Calculated with rev-vdW-DF2 in Quantum ESPRESSO: effective electron mass and lattice parameter c for 7 crystals of space group Pm that contain sulfur.

```
crystal     electron mass (mₑ)  c (Å)
Pb4Te2SeS                 0.15  12.60
Pb4TeSe2S                 0.35  12.56
Sn4Te2SeS                 0.21  11.82
Ge4TeSe2S                 0.27  11.07
Ge3SnSe2S2                0.24  11.03
Ge8Se7S                   0.24  10.96
Ge2SeS                    0.26  10.84
```

Pb4TeSe2S has the largest effective electron mass at 0.35 mₑ. Pb4Te2SeS has the smallest effective electron mass at 0.15 mₑ. Here lattice parameter c says little about effective electron mass. For Pb4Te2SeS and Pb4TeSe2S, lattice parameter c nearly matches (12.60 Å vs 12.56 Å), but effective electron mass does not (0.15 mₑ vs 0.35 mₑ). Whether each crystal can be made is not shown by calculations of this kind, and some are known only on paper.